### Minimum direct gap, electron affinity and ionisation energy of sheets that contain platinum

The minimum direct gap, electron affinity and ionisation energy below were calculated for 8 sheets that contain platinum with rev-vdW-DF2, using CP2K 2026.2. All crystal structures had been relaxed with another method, PBE+D3(BJ), before these runs.

| crystal | form | minimum direct gap (eV) | electron affinity (eV) | ionisation energy (eV) |
|---|---|---|---|---|
| PtSe2 | 2 layers | 0.794 | 4.71 | 4.9 |
| PtSeS | 3 layers | 0.605 | 4.85 | 5.1 |
| Pt3SnSe6S2 | 2 layers | 0.908 | 4.81 | 5.4 |
| Pt2SnSe6 | 2 layers | 1.115 | 4.70 | 5.5 |
| PtS2 | 2 layers | 1.219 | 4.81 | 5.6 |
| PtSnSe4 | single layer | 1.282 | 4.79 | 5.6 |
| PtSn2Se4S2 | single layer | 1.206 | 4.88 | 5.9 |
| HfPtS4 | single layer | 1.130 | 5.24 | 6.1 |

In most cases, a crystal with a higher ionisation energy also has a larger minimum direct gap. HfPtS4 and PtSnSe4 are an exception. With 6.1 eV against 5.6 eV, HfPtS4 has the higher ionisation energy, yet its minimum direct gap of 1.130 eV is smaller than the 1.282 eV of PtSnSe4.